The following 19 films that contain silicon were calculated with PBEsol in GPAW, and the table reports their minimum direct gap, ionisation energy and electron affinity. Structural relaxation was carried out beforehand with PBE, and the resulting structures were used without further change.

\begin{tabular}{lrrrrr}
\hline
crystal & crystal structure & film & minimum direct gap (eV) & ionisation energy (eV) & electron affinity (eV) \\
\hline
SnSiO4(100) & P2\_1 & 9.3 Å & 2.483 & 8.148 & 5.69 \\
TiSiO4(100) & Cmmm & 6.3 Å & 3.178 & 7.803 & 4.84 \\
CdSiAs2(110) & I-42d & 6.3 Å & 0.447 & 5.139 & 4.69 \\
Si2GeC(100) & Pmn2\_1 & 8.4 Å & 0.491 & 4.879 & 4.56 \\
Si2SO3(0001) & – & 7 Å, S at the surface & 2.764 & 7.123 & 4.36 \\
SnGeSiC(11-20) & R3m & 7.5 Å & 0.262 & 4.473 & 4.31 \\
SiGe2Pb(11-20) & R3m & 4.2 Å & 0.623 & 4.731 & 4.28 \\
SiGeO4(100) & P-42\_1m & 4.4 Å & 3.687 & 7.868 & 4.18 \\
SiS2(110) & I-42d & 12.0 Å & 2.466 & 6.445 & 4.00 \\
ZrSiC2(010) & Pmc2\_1 & 6.2 Å & 0.407 & 3.865 & 3.66 \\
SiC(110) & zinc blende & 20.1 Å, H-capped & 1.521 & 4.954 & 3.50 \\
Si5Ge(100) & Imm2 & 7.8 Å, H-capped & 1.185 & 4.596 & 3.41 \\
SiGe(10-10) & wurtzite & 6.8 Å, H-capped & 1.127 & 4.455 & 3.36 \\
Si2GeSn(11-20) & R3m & 6.2 Å, H-capped & 1.424 & 4.658 & 3.23 \\
Si5Sn(11-20) & P3m1 & 4.0 Å, H-capped & 1.984 & 5.081 & 3.10 \\
Si3Ge(11-20) & P3m1 & 7.8 Å, H-capped & 2.196 & 4.736 & 3.00 \\
HfSiC2(11-20) & P6\_3mc & 6.6 Å & 1.123 & 3.736 & 2.85 \\
Y2Si3N4O3(100) & P-42\_1m & 3.8 Å & 2.639 & 5.084 & 2.50 \\
LiSi2N3(110) & Cmc2\_1 & 4.6 Å & 3.448 & 5.236 & 1.99 \\
\hline
\end{tabular}

Taken as a whole, the entries with a higher ionisation energy also show a larger minimum direct gap in most cases. One departure concerns CdSiAs2(110) and Si2GeSn(11-20). The ionisation energy is 5.139 eV for CdSiAs2(110) and 4.658 eV for Si2GeSn(11-20), while the minimum direct gap is 0.447 eV and 1.424 eV respectively, so the minimum direct gap of CdSiAs2(110) is smaller despite the higher ionisation energy. The ionisation energy is highest for SnSiO4(100) and lowest for HfSiC2(11-20), with values of 8.148 eV and 3.736 eV respectively. Splitting the table by whether the crystals contain oxygen gives mean ionisation energies of 7.205 eV for those 5 and 4.785 eV for the rest. CdSiAs2(110) and Y2Si3N4O3(100) have nearly the same ionisation energy (5.139 eV and 5.084 eV) but clearly different minimum direct gaps (0.447 eV and 2.639 eV).